Computed values of electron affinity, ionisation energy, mean nearest-neighbour distance and band gap in films with (010) faces

The table lists electron affinity, ionisation energy, mean nearest-neighbour distance and band gap for 10 films with (010) faces. All values were calculated with PBEsol in VASP 6.6.1.

| crystal | crystal structure | film | electron affinity (eV) | ionisation energy (eV) | mean nearest-neighbour distance (Å) | band gap (eV) |
|---|---|---|---|---|---|---|
| CaC2(010) | C2/c | 4.1 Å | 2.563 | 5.9 | 1.6486 | 3.298 |
| Sc2Al4Ga3N9(010) | – | 14 Å, Sc at the surface | 1.939 | 3.4 | 1.9159 | 1.474 |
| Al2GaAsP2(010) | Imm2 | 11.7 Å | 4.357 | 5.3 | 2.3630 | 0.957 |
| Al2GaInSb2P2(010) | Cm | 4.1 Å | 3.747 | 5.3 | 2.4057 | 1.600 |
| InBr(010) | Cmcm | 6.0 Å | 2.687 | 5.0 | 2.9702 | 2.266 |
| ZrHfSeO3(010) | – | 10 Å, Se at the surface | 4.569 | 6.4 | 2.1990 | 1.880 |
| Y2ScAlN4(010) | C2/m | 8.1 Å | 2.470 | 3.1 | 2.0892 | 0.616 |
| PbSnS2(010) | Amm2 | 4.1 Å | 3.626 | 4.9 | 2.6136 | 1.296 |
| GaIn4AsP4(010) | Cm | 4.1 Å | 3.722 | 5.4 | 2.4270 | 1.654 |
| MgZn3O4(010) | Cm | 4.9 Å | 3.964 | 5.8 | 1.8987 | 1.869 |

Crystals with a larger band gap mostly have a higher ionisation energy as well. Compare InBr(010) with GaIn4AsP4(010). The band gap is 2.266 eV for InBr(010) and 1.654 eV for GaIn4AsP4(010), so it is larger for InBr(010). The ionisation energy is 5.0 eV for InBr(010) and 5.4 eV for GaIn4AsP4(010), which is lower for InBr(010). Another exception is Sc2Al4Ga3N9(010) compared with Al2GaAsP2(010). Sc2Al4Ga3N9(010) has the larger band gap, at 1.474 eV against 0.957 eV. Its ionisation energy is nonetheless lower, at 3.4 eV against 5.3 eV. The ionisation energy is highest for ZrHfSeO3(010) (6.4 eV) and lowest for Y2ScAlN4(010) (3.1 eV). Consider the 4 crystals that contain aluminium. Their ionisation energy averages 4.3 eV. The remaining crystals average 5.6 eV.